## Band gaps: results for crystals of space group P4/mmm that contain chlorine

This table covers 9 crystals of space group P4/mmm that contain chlorine. Listed are band gaps, calculated at the HSE06 level with VASP. All structures had been relaxed with PBEsol before these calculations. The mean atomic mass is not a calculated result. It follows from the formula.

| crystal | band gap (eV) | mean atomic mass (u) |
|---|---|---|
| CsSnBrCl2 | 1.0 | 80.5 |
| CsNaICl | 4.5 | 79.6 |
| Cs2AgBiCl6 | 1.3 | 79.5 |
| Cs2PdCl4 | 3.4 | 73.4 |
| CsRbCl2 | 6.4 | 72.3 |
| Rb2PdCl4 | 3.3 | 59.9 |
| SrCaPCl | 0.8 | 48.5 |
| K2PdCl4 | 3.2 | 46.6 |
| NaLiCl2 | 7.0 | 25.2 |

Of all entries, NaLiCl2 shows the largest band gap and SrCaPCl the smallest: 7.0 eV against 0.8 eV. The data show no consistent pattern between band gap and mean atomic mass. Going down the group gives a rising band gap at every step: K2PdCl4 3.2 eV, Rb2PdCl4 3.3 eV, Cs2PdCl4 3.4 eV.